# Results for crystals of space group P4/nmm: elastic constant C44 and refractive index

The elastic constant C44 and refractive index of 10 crystals of space group P4/nmm were computed in VASP at the PBEsol level and are listed here.

| crystal | C44 (GPa) | long-wavelength refractive index |
|---|---|---|
| NbNO5 | 46.6 | 2.376 |
| CaHfN2 | 38.1 | 2.602 |
| CaClF | 34.1 | 1.775 |
| SrBrF | 28.0 | 1.825 |
| Na2GaH4ClO4 | 22.7 | 1.587 |
| Na2InH4ClO4 | 19.4 | 1.616 |
| BaAgTeF | 16.8 | 2.579 |
| CsLiSe | 10.7 | 2.145 |
| KNaSe | 10.0 | 1.915 |
| CaIF | 9.1 | 1.964 |

No clear link between the elastic constant C44 and the refractive index appears in these data. The elastic constant C44 ranges from 9.1 GPa for CaIF to 46.6 GPa for NbNO5.